For 13 films that contain boron, the maximum atomic spin moment and work function were calculated with PBE in Quantum ESPRESSO and are given in the table.

| crystal | crystal structure | film | max. spin moment of an atom (μB) | work function (eV) |
|---|---|---|---|---|
| Mn3CoB4(001) | – | 8 Å, Co at the surface | 1.80 | 4.98 |
| Fe5B3P2(001) | – | 7 Å, P at the surface | 1.50 | 4.90 |
| MnCoB2(100) | Pmn2_1 | 6.0 Å | 2.68 | 4.88 |
| CrFeBP(100) | Pmn2_1 | 6.8 Å | 2.00 | 4.70 |
| FeBC(10-10) | P6_3mc | 4.7 Å | 2.48 | 4.68 |
| FeCoB2(010) | Pmc2_1 | 3.9 Å | 2.37 | 4.57 |
| NbMnB2(010) | Amm2 | 6.4 Å | 2.90 | 4.41 |
| MgFeB4(11-20) | P6/mmm | 9.0 Å | 2.03 | 4.26 |
| Ga2Fe5B3(001) | – | 7 Å, Ga at the surface | 1.73 | 4.25 |
| TiFeB2(100) | Pmn2_1 | 9.1 Å | 1.16 | 4.15 |
| TiBe3B2(111) | – | 11 Å, Ti at the surface | 0.38 | 3.83 |
| MnBe3B2(111) | – | 11 Å, Mn at the surface | 2.69 | 3.76 |
| YFe2B2(100) | I4/mmm | 3.6 Å | 1.92 | 3.24 |

Mn3CoB4(001) has the largest work function of the table, 4.98 eV, and YFe2B2(100) the smallest, 3.24 eV. The work function and the maximum atomic spin moment do not appear to be related in any clear way here. For the 3 crystals that contain cobalt, the work function averages 4.81 eV. The remaining crystals average 4.22 eV. The work function of Fe5B3P2(001) (4.90 eV) is close to that of MnCoB2(100) (4.88 eV), while the maximum atomic spin moment differs markedly: 1.50 μB against 2.68 μB.